For 13 point defects in crystals that contain arsenic I computed the distance to the site's neighbours, density of states near the Fermi level and change in volume per atom with PBEsol in VASP 6.6.1. The table gives the results.

| crystal | crystal structure | defect | mean distance to neighbours (Å) | DOS within 0.4 eV of the Fermi level (states/eV per atom) | change in volume (%) |
|---|---|---|---|---|---|
| AlInAs2 | P-3m1 | 5.56% Sn | 2.9810 | 0.38 | 1.74 |
| Ga6AsN5 | P3m1 | 5.56% Sn | 2.1532 | 0.11 | 1.65 |
| InAs | rock salt | Pb-doped, cell of 32 atoms | 2.9295 | 0.53 | 0.70 |
| Li2Fe2AsP | P4mm | 12.5% Mg | 2.7521 | 0.50 | 0.61 |
| ZrCuSiAs | P4/nmm | 25% Ge, +2% biaxial strain in the (001) plane | 2.7284 | 0.22 | 0.34 |
| Al2AsN | Cm | Ga-doped, cell of 32 atoms | 1.9905 | 0.06 | 0.09 |
| In2Pt8As | P4/mmm | Sn-doped, cell of 44 atoms | 2.8295 | 0.43 | 0.08 |
| NbSiAs | P4/nmm | Ta-doped, cell of 24 atoms | 2.6793 | 0.24 | -0.01 |
| TaNb5As3P3 | Cm | 11.1% Si | 2.5896 | 0.29 | -0.24 |
| Ga3AsPN | Cm | 25% S | 2.4336 | 0.10 | -0.29 |
| LiFeAs | P4/nmm | 25% Ga | 2.6578 | 0.62 | -0.52 |
| BeGeAsP | R3m | 25% S | 2.2228 | 0.15 | -1.02 |
| Mg6SnAs | Amm2 | 8.33% Ag | 3.0785 | 0.36 | -2.78 |

Most crystals with a higher density of states near the Fermi level also have a larger distance to the site's neighbours. One exception is LiFeAs with 25% Ga: its density of states near the Fermi level is higher than that of Mg6SnAs with 8.33% Ag (0.62 states/eV per atom against 0.36 states/eV per atom), yet its distance to the site's neighbours is smaller (2.6578 Å against 3.0785 Å).